I calculated the minimum optical phonon frequency and band gap of 11 crystals that contain sulfur with PBEsol, using SIESTA 5.4.2, and collected the results in the following table.

```
crystal,min. optical phonon at Γ (cm⁻¹),band gap (eV)
Cu3AsS4 (P-43m),76.2,0.000
Ta2SO4 (C2/m),-296.5,0.000
MgCdS2 (R3m),59.7,1.967
Ta2S5 (Cmmm),-74.2,0.000
LuTaS2 (P-6m2),-42.6,0.000
RuS2 (Pa-3),177.7,0.447
Li2S (antifluorite),336.4,3.313
Cu3AsSe3S (R3m),52.7,0.000
ScAlSeS2 (P2/m),66.1,0.000
Al2CS (P-4m2),218.0,0.304
HgGeTeS (P4/mmm),-178.3,0.000
```

Crystals with a larger band gap tended to have a higher minimum optical phonon frequency as well. This did not hold for MgCdS2 and Cu3AsS4. The band gap of MgCdS2 was larger, 1.967 eV against 0.000 eV, yet its minimum optical phonon frequency was lower, 59.7 cm⁻¹ against 76.2 cm⁻¹. Band gaps calculated with PBEsol are usually smaller than measured ones. When the phonon calculation gave an imaginary frequency, we wrote it in the table as a negative value. This indicated that the structure was not stable in the form we used.